### Calculated density of states near the Fermi level and Fermi velocity of crystals that contain selenium

We calculate density of states near the Fermi level and Fermi velocity for 10 crystals that contain selenium with PBE, using FLEUR, and list them below. Structure relaxation precedes these calculations and uses PBEsol.

```
crystal     structure  DOS within 0.2 eV of the Fermi level (states/eV per atom)  mean Fermi velocity (×10⁵ m/s)
In2Se          I4/mmm                                                      0.201                            5.68
SnSe        NiAs type                                                      0.201                            6.32
HgPbTeSe          R3m                                                      0.259                            5.88
Hg2TeSe        P4/mmm                                                      0.537                            6.90
PdSe        rock salt                                                      0.570                            9.48
MnSe        rock salt                                                      0.587                            5.60
Ni2SeS          P-6m2                                                      0.626                            3.79
CuSe      zinc blende                                                      0.785                            5.41
V2SeS           P-6m2                                                      0.861                            3.06
VSe         NiAs type                                                      0.880                            2.66
```

Crystals with a higher Fermi velocity tend to have a lower density of states near the Fermi level. Compare PdSe with In2Se: the Fermi velocity of PdSe is higher at 9.48 ×10⁵ m/s (against 5.68 ×10⁵ m/s), but its density of states near the Fermi level of 0.570 states/eV per atom is higher than the 0.201 states/eV per atom of In2Se. The density of states near the Fermi level of In2Se, 0.201 states/eV per atom, differs clearly from that of MnSe, 0.587 states/eV per atom, although their Fermi velocities are close (5.68 ×10⁵ m/s and 5.60 ×10⁵ m/s).